### Calculated maximum shift of a host atom, outward shift of the neighbours, defect formation energy and maximum atomic spin moment for point defects in crystals that contain oxygen

The data set contains 15 point defects in crystals that contain oxygen. For each, the maximum shift of a host atom, outward shift of the neighbours, defect formation energy and maximum atomic spin moment were calculated with PBEsol, using the unnamed plane-wave code.

| crystal | crystal structure | defect | max. shift of a host atom (Å) | mean outward shift of neighbours (Å) | defect formation energy (eV) | max. spin moment of an atom (μB) |
|---|---|---|---|---|---|---|
| EuO | rock salt | Eu vacancy, cell of 31 atoms | 0.147 | 0.147 | -3.71 | 6.5 |
| Sr2Fe2Se2OF2 | I4/mmm | Fe vacancy, cell of 35 atoms | 0.263 | 0.170 | -0.11 | 3.2 |
| Li2VAlO4 | Pmmn | V-on-Li antisite, cell of 32 atoms | 0.139 | 0.006 | 2.76 | 1.6 |
| NbVO4 | P2_1/c | O vacancy (next to 1 Nb and 2 V), cell of 35 atoms | 0.346 | 0.230 | 5.08 | 1.4 |
| V2O3 | R-3c | V vacancy, cell of 39 atoms | 0.134 | 0.104 | -3.69 | 1.1 |
| NaLiTaNbO6 | R3 | Ta vacancy, cell of 39 atoms | 0.486 | 0.374 | 17.28 | 0.9 |
| ZrHf2TiO8 | Pm | Hf vacancy (site 1 of 2), cell of 23 atoms | 0.393 | 0.158 | 16.44 | 0.7 |
| Ga4CdO7 | C2/c | Ga vacancy (site 2 of 2), cell of 23 atoms | 0.686 | 0.164 | 9.90 | 0.7 |
| CaMo2PbO8 | I-4 | Mo vacancy (site 2 of 2), cell of 23 atoms | 0.722 | 0.499 | 14.76 | 0.7 |
| ZrO2 | P4_2/nmc | Zr vacancy, cell of 23 atoms | 0.278 | 0.103 | 6.09 | 0.6 |
| LiAlO2 | P4_12_12 | Al vacancy, cell of 31 atoms | 0.314 | 0.177 | 13.16 | 0.5 |
| AlGaO3 | Cm | Ga vacancy (6-fold site), cell of 29 atoms | 0.400 | 0.191 | 9.61 | 0.4 |
| ScAlGa2O6 | R3 | Al vacancy, cell of 39 atoms | 0.351 | 0.226 | 12.09 | 0.4 |
| MgZnO2 | Cmmm | Zn vacancy, cell of 31 atoms | 0.346 | 0.261 | 6.02 | 0.3 |
| GaInCu2O4 | C2/m | Cu vacancy, cell of 31 atoms | 0.109 | 0.023 | 1.03 | 0.1 |

A larger maximum shift of a host atom goes, for most of the crystals, with a higher defect formation energy. The Eu vacancy in EuO and the Cu vacancy in GaInCu2O4 run against the tendency: with a maximum shift of a host atom of 0.147 Å against 0.109 Å, the Eu vacancy in EuO has the larger maximum shift of a host atom, whereas its defect formation energy, -3.71 eV against 1.03 eV, is lower. Of the crystals listed, the Mo vacancy in CaMo2PbO8 has the largest maximum shift of a host atom (0.722 Å) and the Cu vacancy in GaInCu2O4 the smallest (0.109 Å). For the 3 crystals that contain vanadium, the maximum shift of a host atom averages 0.206 Å. The other crystals average 0.375 Å. The energies listed refer to neutral defects, for which atoms are exchanged with the pure elements.